We calculated band gap and effective electron mass for 14 crystals that contain yttrium. The method was LDA, and the program was Quantum ESPRESSO 7.5.

<table>
<tr><th>crystal</th><th>band gap (eV)</th><th>electron mass (mₑ)</th></tr>
<tr><td>YGaBiN3 (P3m1)</td><td>0.500</td><td>0.156</td></tr>
<tr><td>Y2Al3GaN6 (P3m1)</td><td>0.522</td><td>0.407</td></tr>
<tr><td>YGa2InN4 (P-42m)</td><td>0.991</td><td>0.182</td></tr>
<tr><td>YGaN2 (R-3m)</td><td>1.402</td><td>0.400</td></tr>
<tr><td>YAuS2O8 (Amm2)</td><td>1.573</td><td>0.530</td></tr>
<tr><td>YScIn2N4 (P2/m)</td><td>1.820</td><td>0.420</td></tr>
<tr><td>KYS2 (R-3m)</td><td>2.008</td><td>0.505</td></tr>
<tr><td>YBiCl2O2 (P4mm)</td><td>2.827</td><td>0.279</td></tr>
<tr><td>LaYSc2O6 (Cm)</td><td>3.197</td><td>1.359</td></tr>
<tr><td>KYO2 (R-3m)</td><td>3.897</td><td>0.651</td></tr>
<tr><td>LaYAl2O6 (R32)</td><td>4.534</td><td>1.208</td></tr>
<tr><td>Y4ZrHfSi2O14 (Cm)</td><td>4.603</td><td>0.492</td></tr>
<tr><td>LiYS2O8 (Amm2)</td><td>4.960</td><td>1.301</td></tr>
<tr><td>Cs2NaYF6 (Fm-3m)</td><td>7.398</td><td>0.434</td></tr>
</table>

As a tendency, a larger effective electron mass goes with a larger band gap. The tendency does not hold for LaYSc2O6 and Cs2NaYF6. LaYSc2O6 has a larger effective electron mass (1.359 mₑ vs. 0.434 mₑ). Its band gap is nonetheless smaller (3.197 eV vs. 7.398 eV). The 5 crystals that contain nitrogen have a mean band gap of 1.047 eV. The others average 3.889 eV. The band gap ranges from 0.500 eV for YGaBiN3 to 7.398 eV for Cs2NaYF6.